# Table of band gaps for crystals of space group I-4m2 that contain arsenic

Here we look at 10 crystals of space group I-4m2 that contain arsenic. Their band gaps were calculated with SCAN in VASP and are given in the table. Before these calculations, the structures were relaxed with a different method, PBEsol. Unlike the other columns, the mean atomic mass is not calculated here but taken from the formula.

| crystal | mean atomic mass (u) | band gap (eV) |
|---|---|---|
| B3AsN2 | 22.6 | 1.0 |
| B5SbAs2P2 | 38.8 | 0.5 |
| Al5SbAs2P2 | 46.8 | 1.2 |
| Al5In2As7 | 63.5 | 1.5 |
| Ga5SbAs2P2 | 68.2 | 0.7 |
| RbMn2AsSe | 69.8 | 0.0 |
| SrNiAgAs2 | 80.8 | 0.0 |
| Ga3Sb2As | 87.9 | 0.0 |
| RbCd2AsSe | 92.8 | 0.0 |
| AlIn2Sb2As | 95.8 | 0.3 |

On the whole, the mean atomic mass goes down as the band gap goes up: where the band gap is larger, the mean atomic mass tends to be lower. The tendency does not hold everywhere. Compare AlIn2Sb2As and RbMn2AsSe: the band gap is 0.3 eV for AlIn2Sb2As and 0.0 eV for RbMn2AsSe, while the mean atomic mass is 95.8 u for AlIn2Sb2As and 69.8 u for RbMn2AsSe, so the mean atomic mass of AlIn2Sb2As is higher.

The mean band gap is 1.0 eV for the 3 crystals that contain aluminium and 0.3 eV for those that do not. Along B5SbAs2P2 0.5 eV, Al5SbAs2P2 1.2 eV, Ga5SbAs2P2 0.7 eV, where a single element moves down its group, the band gap follows no steady direction.